**Crystals that contain mercury and their calculated Young's modulus, effective hole mass, Poisson's ratio and formation energy**

The table lists the Young's modulus, effective hole mass, Poisson's ratio and formation energy of 10 crystals that contain mercury. All values were calculated with LDA in SIESTA.

| crystal | structure | Young's modulus (GPa) | hole mass (mₑ) | Poisson's ratio | formation energy (eV/atom) |
|---|---|---|---|---|---|
| Zn2HgS3 | R3m | 67 | 0.330 | 0.348 | -0.61 |
| MgHgS2 | P6_3mc | 43 | 0.302 | 0.385 | -0.90 |
| MgHgS2 | R3m | 42 | 0.262 | 0.392 | -0.95 |
| ZnCdHgS3 | P3m1 | 44 | 0.203 | 0.407 | -0.69 |
| ZnHgS2 | P6_3mc | 58 | 0.194 | 0.361 | -0.51 |
| MgCd2HgTe4 | I-4 | 35 | 0.160 | 0.373 | -0.37 |
| MgHg2S3 | P3m1 | 42 | 0.143 | 0.389 | -0.70 |
| MgCdHgTe3 | P3m1 | 35 | 0.121 | 0.371 | -0.41 |
| MgCdHgSe3 | P3m1 | 37 | 0.102 | 0.392 | -0.67 |
| ZnCdHgTe3 | P3m1 | 47 | 0.082 | 0.360 | -0.17 |

As a rule, a higher formation energy goes with a lower Poisson's ratio in this table. MgCd2HgTe4 and Zn2HgS3 go against this tendency. The formation energy of MgCd2HgTe4 is higher, at -0.37 eV/atom against -0.61 eV/atom. Yet its Poisson's ratio is higher, at 0.373 against 0.348. Among these crystals, the Poisson's ratio is highest for ZnCdHgS3 (0.407). It is lowest for Zn2HgS3 (0.348).